Worked example: substitution energy and maximum atomic spin moment of silicon-doped crystals

Here the substitution energy and maximum atomic spin moment of 6 silicon-doped crystals are shown. Each value was calculated in the unnamed plane-wave code, with HSE06 as the method.

```
crystal  crystal structure                      defect  substitution energy (eV)  max. spin moment of an atom (μB)
SrTiO3              I4/mcm  Si-doped, cell of 40 atoms                     10.75                             0.663
Y2O3                  C2/m  Si-doped, cell of 45 atoms                     10.47                             0.798
BaTiO3                 R3m  Si-doped, cell of 35 atoms                      9.93                             0.722
ZrZnN2                P3m1  Si-doped, cell of 36 atoms                      4.35                             0.281
MgGeN2              Pna2_1  Si-doped, cell of 32 atoms                     -2.41                             0.282
Cu2GeO4           I4_1/amd  Si-doped, cell of 28 atoms                     -3.29                             0.762
```

The substitution energy ranges from -3.29 eV for Si-doped Cu2GeO4 to 10.75 eV for Si-doped SrTiO3. From these values, no clear connection between substitution energy and maximum atomic spin moment can be drawn. The defects are neutral, and their energies are given for atoms exchanged with the pure elements.